**Crystals of the NiAs type: formation energy, density and lattice parameter c**

The table below lists the formation energy, density and lattice parameter c of 10 crystals of the NiAs type, calculated with PW91 in GPAW. Volumes from PW91 tend to be slightly larger than measured ones, which makes the densities slightly too low.

| crystal | formation energy (eV/atom) | density (g/cm³) | c (Å) |
|---|---|---|---|
| LuTe | -1.109 | 9.11 | 7.6843 |
| NiSb | -0.266 | 8.52 | 5.1684 |
| CuSn | -0.026 | 7.82 | 5.0873 |
| NbCu | 0.560 | 7.81 | 4.7430 |
| GaN | 0.117 | 6.91 | 5.1185 |
| ZnSe | -0.406 | 6.18 | 6.1711 |
| YTe | -1.369 | 6.09 | 7.6146 |
| GaSe | -0.384 | 5.76 | 6.7543 |
| ScTe | -1.200 | 5.60 | 6.9661 |
| AlCu | -0.065 | 4.83 | 5.0222 |

Of all entries, NbCu has the highest formation energy (0.560 eV/atom) and YTe the lowest (-1.369 eV/atom). There is a tendency for the lattice parameter c to be smaller where the formation energy is higher.

For GaN and AlCu, the tendency is reversed. Although GaN has the higher formation energy (0.117 eV/atom against -0.065 eV/atom), its lattice parameter c of 5.1185 Å is larger than that of AlCu, 5.0222 Å. The 3 crystals that contain tellurium have a mean formation energy of -1.226 eV/atom, while the others average -0.067 eV/atom.